Crystals of space group Im-3m, calculated net spin moments per atom

Below are the net spin moments per atom of 10 crystals of space group Im-3m, as calculated using PBE in Quantum ESPRESSO 7.5. The mean atomic mass is not a calculated result: it follows directly from the chemical formula.

```
crystal   mean atomic mass (u)  net moment per atom (μB)
MnAl4                     32.6                      0.00
MnAl3Ni4                  46.3                      0.50
Fe7Ni                     56.2                      2.34
Fe7Co                     56.2                      2.33
Mn3Zn4Cu                  61.2                      0.00
Fe7Pd                     62.2                      2.36
MnGa4                     66.8                      0.00
Fe5Mo3                    70.9                      1.19
Fe5W3                    103.8                      1.12
FeAu7                    179.3                      0.41
```

Averaged over the 4 crystals that contain manganese, the net spin moment per atom is 0.12 μB. For the others the mean is 1.62 μB. The mean atomic mass shows no clear dependence on the net spin moment per atom in these results.